Here we have 7 crystals that contain yttrium, and for each one the table lists the minimum direct gap and effective electron mass, which we calculated with WC in SIESTA. The structures weren't relaxed again. They had been relaxed with PBE before.

| crystal | structure | minimum direct gap (eV) | electron mass (mₑ) |
|---|---|---|---|
| YSc2In2N5 | R3m | 1.697 | 0.533 |
| Na2YAuCl6 | Fm-3m | 2.647 | 0.373 |
| LaYSc2O6 | Pm | 3.384 | 1.072 |
| La2LuYO6 | P3m1 | 3.458 | 1.681 |
| LaYAl2O6 | I-42m | 3.600 | 0.638 |
| LuYSi2O7 | C2/m | 4.692 | 0.482 |
| YAlSi2O7 | C2/m | 4.715 | 0.488 |

For minimum direct gap, the two ends are YAlSi2O7 at 4.715 eV and YSc2In2N5 at 1.697 eV. For effective electron mass and minimum direct gap, there's no clear pattern across the table.